Lattice parameter a, density and band gap of crystals of space group P3m1 that contain arsenic: calculated values

For 10 crystals of space group P3m1 that contain arsenic, I calculated the lattice parameter a, density and band gap with r2SCAN+D3(BJ) in GPAW. The results are in the table below.

```
crystal     a (Å)  density (g/cm³)  band gap (eV)
Ga3AsP2     3.904            4.553           1.69
Al2AsP      3.921            3.092           2.07
Al3AsP2     3.907            2.860           1.69
Al3SbAs2    4.114            3.955           1.07
In2AsP      4.212            5.238           0.62
Al3InAs2P2  3.986            3.734           1.25
AlGaInAs3   4.082            4.959           0.47
In2BSb2As   4.186            5.815           0.00
MgSiAs2     4.013            3.549           0.00
In3AsP2     4.198            5.091           0.70
```

Averaged over the 6 crystals that contain phosphorus, the band gap is 1.34 eV. For the remaining crystals it is 0.39 eV. Crystals with a larger lattice parameter a tend, on the whole, to have a smaller band gap. This does not hold for In3AsP2 and MgSiAs2. The lattice parameter a of In3AsP2 is larger, at 4.198 Å against 4.013 Å, but its band gap is larger, at 0.70 eV against 0.00 eV.